For 12 films with (110) faces, the work function and density of states near the Fermi level were calculated with PBE in GPAW 26.7.0, and the results are collected below. Before these calculations, the structures were relaxed with PBEsol, which is not the method used for the values themselves.

| crystal | crystal structure | film | work function (eV) | DOS within 0.2 eV of the Fermi level (states/eV per atom) |
|---|---|---|---|---|
| Ti2CN(110) | P4/mmm | 10.6 Å | 3.42 | 0.3 |
| AlCu(110) | P4/mmm | 7.9 Å | 4.37 | 0.3 |
| TiN(110) | rock salt | 5.9 Å | 3.29 | 0.5 |
| HfRu(110) | CsCl type | 11.4 Å | 4.32 | 0.6 |
| CoCuAg2(110) | P4mm | 7.7 Å | 4.32 | 0.7 |
| Sc2TaNbGa4(110) | – | 8 Å, Ta at the surface | 3.75 | 0.7 |
| Fe(110) | bcc | 9.9 Å | 4.88 | 1.1 |
| ScAg(110) | – | 7 Å, Sc at the surface | 3.54 | 1.2 |
| CoPt(110) | P4/mmm | 5.6 Å | 5.12 | 1.5 |
| PdRh(110) | P4/mmm | 9.6 Å | 5.09 | 1.8 |
| Pt(110) | fcc | 6.9 Å | 5.10 | 1.8 |
| Rh(110) | fcc | 6.7 Å | 4.54 | 1.9 |

At 5.12 eV, the work function of CoPt(110) is the largest in the table. At the other end stands TiN(110), whose work function of 3.29 eV is the smallest. On the whole, the density of states near the Fermi level is higher where the work function is larger, although the rule is not strict. Not every pair fits, however. Compared with ScAg(110), AlCu(110) has the larger work function, 4.37 eV against 3.54 eV, and still its density of states near the Fermi level of 0.3 states/eV per atom is lower than the 1.2 states/eV per atom of ScAg(110).